## Crystals that contain vanadium compared by mean nearest-neighbour distance and density

This table covers 9 crystals that contain vanadium. Its columns hold the mean nearest-neighbour distance and density, which we obtain from HSE12s calculations in the unnamed code. The column of mean atomic mass needs no calculation. We read it off the formula.

| crystal | mean atomic mass (u) | mean nearest-neighbour distance (Å) | density (g/cm³) |
|---|---|---|---|
| VGeS4 (I4_1md) | 42 | 2.26 | 3.768 |
| TaVB4 (Pmma) | 46 | 1.93 | 9.107 |
| VMo3N4 (P-3m1) | 49 | 2.11 | 8.749 |
| VNi2 (Immm) | 56 | 2.47 | 8.555 |
| V2Zn5Al (C222) | 57 | 2.72 | 6.138 |
| VNi4Mo (Pmmm) | 64 | 2.47 | 9.318 |
| VRuGe (P-6m2) | 75 | 2.51 | 9.155 |
| TaVGe (I4/mmm) | 102 | 2.53 | 10.575 |
| V2Ir3Ru3 (R-3m) | 123 | 2.65 | 15.360 |

Crystals with a larger mean nearest-neighbour distance mostly have a higher mean atomic mass as well. The tendency fails for V2Zn5Al against VRuGe: the mean nearest-neighbour distance of V2Zn5Al is larger (2.72 Å versus 2.51 Å), and still its mean atomic mass is lower (57 u versus 75 u).